# Values of transverse speed of sound, formation energy and Young's modulus for crystals of three elements

In the following table, 15 crystals of three elements are compared by their transverse speed of sound, formation energy and Young's modulus, as calculated with MACE-MPA-0 in MACE.

| crystal | structure | transverse speed of sound (km/s) | formation energy (eV/atom) | Young's modulus (GPa) |
|---|---|---|---|---|
| SiSn2Pb | P2_1/m | 1.23 | 0.2109 | 24.95 |
| TaNbW4 | Cmme | 2.63 | -0.0621 | 308.24 |
| YCo4Ni | Cmmm | 2.88 | -0.1296 | 166.24 |
| Ni2MoSi3 | R3m | 2.86 | -0.1928 | 132.83 |
| ZrIn2N3 | Immm | 2.37 | -0.2845 | 116.50 |
| GaInSe3 | R32 | 1.07 | -0.4046 | 19.23 |
| Sc3InB | Pm-3m | 3.44 | -0.4235 | 122.55 |
| Na2PtH4 | I4/mmm | 2.06 | -0.4402 | 45.95 |
| CaZrSi2 | Amm2 | 3.84 | -0.5705 | 139.65 |
| K4SeS4 | P-43m | 1.85 | -0.6760 | 19.04 |
| Na5InSe4 | P2_1/m | 1.64 | -1.0040 | 23.62 |
| Ca2SO | Pmma | 3.30 | -2.3126 | 80.18 |
| BaGa2O4 | Cc | 2.59 | -2.3733 | 85.66 |
| PbTiO3 | P4mm | 2.44 | -2.4816 | 104.82 |
| Y2ZrO5 | Pnma | 3.33 | -3.6037 | 140.81 |

For the crystals listed, the formation energy varies without any clear dependence on the transverse speed of sound. Although the transverse speed of sound of TaNbW4 (2.63 km/s) is close to that of BaGa2O4 (2.59 km/s), the two crystals differ markedly in formation energy, with -0.0621 eV/atom and -2.3733 eV/atom.